### Calculated minimum optical phonon frequency, volume per atom, band gap and density in crystals of space group Fm-3m

Calculated minimum optical phonon frequency, volume per atom, band gap and density are given here for 7 crystals of space group Fm-3m. The method is PBE, and the program is GPAW.

<table>
<tr><th>crystal</th><th>min. optical phonon at Γ (cm⁻¹)</th><th>volume per atom (Å³)</th><th>band gap (eV)</th><th>density (g/cm³)</th></tr>
<tr><td>FeCu2H6</td><td>−580</td><td>6.389</td><td>0.0</td><td>5.457</td></tr>
<tr><td>Cs2RbYF6</td><td>−66</td><td>23.472</td><td>6.2</td><td>3.921</td></tr>
<tr><td>Cs2InCuBr6</td><td>−59</td><td>32.767</td><td>0.0</td><td>4.681</td></tr>
<tr><td>K3Sb</td><td>58</td><td>38.873</td><td>0.7</td><td>2.553</td></tr>
<tr><td>Sr2FeH6</td><td>136</td><td>11.488</td><td>1.3</td><td>3.808</td></tr>
<tr><td>Ca2FeH6</td><td>206</td><td>9.642</td><td>1.4</td><td>2.718</td></tr>
<tr><td>Mg2FeH6</td><td>208</td><td>7.278</td><td>1.9</td><td>2.801</td></tr>
</table>

Where the minimum optical phonon frequency is higher, the density is usually lower. One exception is Mg2FeH6. Its minimum optical phonon frequency of 208 cm⁻¹ exceeds the 58 cm⁻¹ of K3Sb. Its density, 2.801 g/cm³, is nevertheless higher than the 2.553 g/cm³ of K3Sb. The minimum optical phonon frequency ranges from −580 cm⁻¹ for FeCu2H6 to 208 cm⁻¹ for Mg2FeH6. In this table, a phonon frequency below zero is an imaginary frequency. The structure in this form is then not stable.